Computed density, band gap and volume per atom, crystals of space group Cm

Calculations with LDA in the unnamed code gave the density, band gap and volume per atom of the 12 crystals of space group Cm in this table. Only the mean atomic mass is taken from the formula. The calculations do not supply it.

```
crystal	density (g/cm³)	band gap (eV)	mean atomic mass (u)	volume per atom (Å³)
Ga2AsN	6.01	0.00	57.1	15.77
ScGa7N8	5.88	2.37	40.3	11.39
Zn7BeO8	5.80	1.20	37.2	10.64
Ga3AlN4	5.59	2.47	36.5	10.84
GaAlN2	4.87	3.16	31.2	10.64
Al3InSb4	4.78	0.90	85.4	29.63
GaInP2	4.65	1.02	61.6	22.02
Al3InN4	4.61	2.41	31.5	11.35
YAl7N8	3.67	3.36	24.4	11.02
C	3.62	4.11	12.0	5.51
ScAl3N4	3.42	3.83	22.7	11.05
BN	2.38	1.38	12.4	8.64
```

Where the mean atomic mass is higher, the band gap tends to be smaller. The tendency does not hold for Ga3AlN4 against BN. With a mean atomic mass of 36.5 u against 12.4 u, Ga3AlN4 still has a band gap of 2.47 eV, which is larger than the 1.38 eV of BN. Of these, C has the largest band gap (4.11 eV) and Ga2AsN the smallest band gap (0.00 eV).